# Calculated elastic constant C12, elastic constant C44 and lattice parameter a of crystals of space group Pm-3m that contain carbon

We begin with a table of 10 crystals of space group Pm-3m that contain carbon and their elastic constant C12, elastic constant C44 and lattice parameter a. The values come from calculations with MACE-MPA-0, carried out in MACE.

```
crystal  C12 (GPa)  C44 (GPa)  a (Å)
Ti3AlC          96       83.8  4.153
Ni3HgC         131       58.7  3.863
Hf3TaC4        147      210.6  4.599
Mn3InC          89       83.0  3.987
Mn3AlC          97       96.1  3.837
Zr4CN3         120      138.4  4.626
HfTa3C4        172      203.6  4.508
Zr3TaC4        161      198.9  4.653
Ti3TaC4        125      195.4  4.369
TaNb3C4        178      153.6  4.496
```

The lattice parameter a of Zr3TaC4, 4.653 Å, is the largest in the table, while that of Mn3AlC, 3.837 Å, is the smallest. There is a tendency in the table for the lattice parameter a to be larger where the elastic constant C44 is higher.

An exception is Hf3TaC4. Its elastic constant C44 (210.6 GPa) is higher than that of Zr3TaC4 (198.9 GPa), while its lattice parameter a (4.599 Å) is smaller than that of Zr3TaC4 (4.653 Å). Likewise, Mn3AlC has a higher elastic constant C44 than Mn3InC (96.1 GPa and 83.0 GPa), and still its lattice parameter a is smaller, at 3.837 Å for Mn3AlC and 3.987 Å for Mn3InC. In Ti3TaC4 4.369 Å, Zr3TaC4 4.653 Å, Hf3TaC4 4.599 Å, where only one element changes down a group, we might expect a steady trend in the lattice parameter a, but there is none. The mean lattice parameter a is 4.525 Å for the 5 crystals that contain tantalum, and 4.093 Å for those that do not.